I ran PBEsol calculations in GPAW 26.7.0 for 7 crystals that contain antimony, and the table collects the resulting density of states near the Fermi level, product of resistivity and mean free path and basal-plane Drude plasma energy. The mean atomic mass in the table follows from the formula alone, not from any calculation.

| crystal | DOS within 0.2 eV of the Fermi level (states/eV per atom) | mean atomic mass (u) | resistivity × mean free path (×10⁻¹⁶ Ω m²) | basal-plane Drude plasma energy (eV) |
|---|---|---|---|---|
| TaSiSb (P4/nmm) | 0.225 | 110.27 | 36.4 | 2.588 |
| Ag3Sb (P-3m1) | 0.311 | 111.34 | 9.7 | 8.442 |
| NiAuSnSb (P3m1) | 0.424 | 124.03 | 11.4 | 6.518 |
| InCuAuSb (P3m1) | 0.308 | 124.27 | 11.9 | 7.098 |
| InAuPdSb (P3m1) | 0.353 | 134.99 | 13.1 | 6.382 |
| InAgAuSb (P3m1) | 0.331 | 135.35 | 12.8 | 6.792 |
| BaPtSb (P-6m2) | 0.657 | 151.39 | 17.4 | 5.068 |

Crystals with a higher basal-plane Drude plasma energy mostly turn out to have a smaller product of resistivity and mean free path. InCuAuSb and NiAuSnSb break the pattern. With 7.098 eV, InCuAuSb has the higher basal-plane Drude plasma energy (against 6.518 eV for NiAuSnSb), while its product of resistivity and mean free path of 11.9 ×10⁻¹⁶ Ω m² is larger than the 11.4 ×10⁻¹⁶ Ω m² of NiAuSnSb.